Lead-doped crystals: change in volume per atom, substitution energy and distance to the site's neighbours

I calculated the change in volume per atom, substitution energy and distance to the site's neighbours of 6 lead-doped crystals with r2SCAN+rVV10+SOC, using the unnamed code, and the values are collected in the table below.

| crystal | crystal structure | defect | change in volume (%) | substitution energy (eV) | mean distance to neighbours (Å) |
|---|---|---|---|---|---|
| SnSe | rock salt | Pb-doped, cell of 32 atoms | 0.46 | -0.25 | 3.03 |
| SnO | P4/nmm | Pb-doped, cell of 32 atoms | 1.10 | 0.41 | 2.36 |
| Ti3AlC | Pm-3m | Pb-doped, cell of 40 atoms | 0.72 | 0.57 | 3.01 |
| PtN2 | Pa-3 | Pb-doped, cell of 48 atoms | 2.02 | 3.13 | 2.21 |
| Al3Rh2Ru | P4/mmm | Pb-doped, cell of 24 atoms | 3.29 | 3.58 | 2.66 |
| GaAgO2 | R-3m | Pb-doped, cell of 52 atoms | 3.01 | 4.59 | 2.20 |

I see a general trend: a larger change in volume per atom usually comes with a higher substitution energy. I'd point out Pb-doped SnO and Pb-doped Ti3AlC as a counterexample. Pb-doped SnO has a change in volume per atom of 1.10 % and Pb-doped Ti3AlC one of 0.72 %, while their substitution energies are 0.41 eV and 0.57 eV, so the substitution energy of Pb-doped SnO is lower. The spread in change in volume per atom is set by Pb-doped Al3Rh2Ru, at 3.29 %, and Pb-doped SnSe, at 0.46 %.